### Table of mean nearest-neighbour distance and band gap for crystals of three elements

We computed the mean nearest-neighbour distance and band gap of 13 crystals of three elements at the PBE+D3(BJ) level in Quantum ESPRESSO, and the table gathers the values. The mean atomic mass listed alongside is simply derived from each formula.

| crystal | structure | mean atomic mass (u) | mean nearest-neighbour distance (Å) | band gap (eV) |
|---|---|---|---|---|
| Sb3AsO6 | P2_1 | 54 | 1.94 | 2.928 |
| GaAlP2 | P-4m2 | 40 | 2.36 | 1.561 |
| HgIBr | P-4m2 | 136 | 2.75 | 0.861 |
| AuBiCl4 | Cmmm | 91 | 2.68 | 0.841 |
| Al4SbAs3 | R3m | 57 | 2.48 | 0.676 |
| AlInAs2 | P-4m2 | 73 | 2.51 | 0.672 |
| CuSbS2 | Pnma | 62 | 2.32 | 0.654 |
| ZnSn3O4 | Pmm2 | 61 | 2.12 | 0.573 |
| GaCuTe2 | I-42d | 97 | 2.58 | 0.371 |
| Ba3BiP | P-6m2 | 130 | 3.18 | 0.213 |
| CdTe3N | C2/m | 102 | 2.29 | 0.000 |
| P2Se2O | P4/nmm | 47 | 2.24 | 0.000 |
| AlB3As4 | Imm2 | 45 | 2.01 | 0.000 |

The mean nearest-neighbour distance ranges from 1.94 Å for Sb3AsO6 to 3.18 Å for Ba3BiP. The mean atomic mass and the mean nearest-neighbour distance largely go together in this set: a higher mean atomic mass usually comes with a larger mean nearest-neighbour distance. Compare ZnSn3O4 and GaAlP2. ZnSn3O4 has the higher mean atomic mass, 61 u against 40 u, yet the mean nearest-neighbour distance of ZnSn3O4, at 2.12 Å, is smaller than the 2.36 Å of GaAlP2. Calculations with PBE+D3(BJ) usually give band gaps below the measured values.